## Results for crystals that contain gallium: formation energy and volume per atom

Using LDA in CP2K, we computed the formation energy and volume per atom of 9 crystals that contain gallium. The table summarizes these results. The mean atomic mass column requires no calculation. The formula alone determines it. LDA usually gives volumes slightly smaller than measured. Densities are therefore slightly too high.

| crystal | structure | formation energy (eV/atom) | volume per atom (Å³) | mean atomic mass (u) |
|---|---|---|---|---|
| ScAlGaN3 | Cm | -1.48 | 11.702 | 30.61 |
| Sc3Ga2InN6 | P3m1 | -1.29 | 13.148 | 39.43 |
| Ga3PN2 | Imm2 | -0.52 | 13.658 | 44.69 |
| Ga4As3P | Pc | -0.35 | 21.548 | 66.83 |
| Ga2SeS | R3m | -0.66 | 22.150 | 62.62 |
| AlGa2InAs4 | P-42m | -0.33 | 23.509 | 72.62 |
| GaIn2Se3 | C2/m | -0.47 | 24.221 | 89.38 |
| AlGaIn2As4 | Amm2 | -0.30 | 24.805 | 78.25 |
| AlGa4InSb6 | Cm | -0.14 | 28.843 | 95.94 |

A higher mean atomic mass usually goes with a higher formation energy in this set. The trend does not hold for GaIn2Se3 and AlGa2InAs4. GaIn2Se3 has a mean atomic mass of 89.38 u, which is higher than the 72.62 u of AlGa2InAs4. Its formation energy of -0.47 eV/atom is still lower than the -0.33 eV/atom of AlGa2InAs4. Among these crystals, the formation energy is highest for AlGa4InSb6 (-0.14 eV/atom). It is lowest for ScAlGaN3 (-1.48 eV/atom). For the 3 crystals that contain nitrogen, the formation energy averages -1.10 eV/atom. For the others, it averages -0.38 eV/atom.